Calculated band gaps for crystals with the cubic perovskite structure

The table lists the band gaps of 8 crystals with the cubic perovskite structure, calculated with PBE in FLEUR MaX-R8.1. Mean atomic masses come from the chemical formulas, not from the calculations.

| crystal | band gap (eV) | mean atomic mass (u) |
|---|---|---|
| BaPbO3 | 0.000 | 79 |
| SrPbO3 | 0.000 | 69 |
| BaAgF3 | 0.282 | 60 |
| HfGeO3 | 1.419 | 60 |
| ZrGeO3 | 1.387 | 42 |
| TiGeO3 | 1.994 | 34 |
| LiZnF3 | 0.931 | 26 |
| CaLiF3 | 6.484 | 21 |

In the series TiGeO3 1.994 eV, ZrGeO3 1.387 eV, HfGeO3 1.419 eV, the band gap neither rises nor falls all the way. As the mean atomic mass rises, the band gap mostly drops, though not in every case. Despite a mean atomic mass of 60 u, higher than the 26 u of LiZnF3, HfGeO3 has a band gap of 1.419 eV, which is larger than the 0.931 eV of LiZnF3.